Table: mean nearest-neighbour distance and minimum direct gap of films with (11-20) faces

The table lists mean nearest-neighbour distance and minimum direct gap for 9 films with (11-20) faces, calculated with PBE+D3(BJ) in CP2K.

| crystal | crystal structure | film | mean nearest-neighbour distance (Å) | minimum direct gap (eV) |
|---|---|---|---|---|
| Al2AsP(11-20) | R3m | 3.9 Å | 2.3349 | 2.23 |
| CaCd2P2(11-20) | P-3m1 | 4.3 Å | 2.6624 | 1.11 |
| Sr4BrN2F(11-20) | – | 8 Å, Br at the surface | 2.5031 | 0.79 |
| NaLaO2(11-20) | R-3m | 5.4 Å | 2.3427 | 1.73 |
| InN(11-20) | wurtzite | 3.6 Å | 2.0863 | 1.31 |
| Sr2NF(11-20) | – | 8 Å, F at the surface | 2.4552 | 0.62 |
| RbLuSe2(11-20) | R-3m | 4.2 Å | 2.8992 | 2.45 |
| CdSiAs2(11-20) | R3m | 8.2 Å | 2.4009 | 0.54 |
| AlGaInSb3(11-20) | P3m1 | 4.4 Å | 2.6762 | 1.28 |

Knowing the mean nearest-neighbour distance of a crystal here says little about its minimum direct gap. The mean nearest-neighbour distance spans 2.0863 Å (InN(11-20)) to 2.8992 Å (RbLuSe2(11-20)).